### Table of c-axis Drude plasma energy and product of resistivity and mean free path for crystals of space group P4/mmm

The table below lists 6 crystals of space group P4/mmm with their c-axis Drude plasma energy and product of resistivity and mean free path, all calculated with r2SCAN in VASP 6.6.1. For the structures, we relied on a prior relaxation with PBE.

```
crystal  c-axis Drude plasma energy (eV)  resistivity × mean free path (×10⁻¹⁶ Ω m²)
PtIr                                 8.8                                        4.07
NiRh                                 7.0                                        4.38
InSn                                 9.7                                        7.21
AgAu                                 8.3                                        9.12
AgPd                                 6.3                                        9.90
AuPd                                 6.0                                        9.95
```

Crystals with a larger product of resistivity and mean free path tend to have a lower c-axis Drude plasma energy, though not in every case. The trend does not hold for InSn and PtIr. The product of resistivity and mean free path is 7.21 ×10⁻¹⁶ Ω m² for InSn and 4.07 ×10⁻¹⁶ Ω m² for PtIr, while the c-axis Drude plasma energy is 9.7 eV for InSn, which is higher than the 8.8 eV of PtIr. Looking at the c-axis Drude plasma energy, InSn comes out on top with 9.7 eV, and AuPd comes last with 6.0 eV.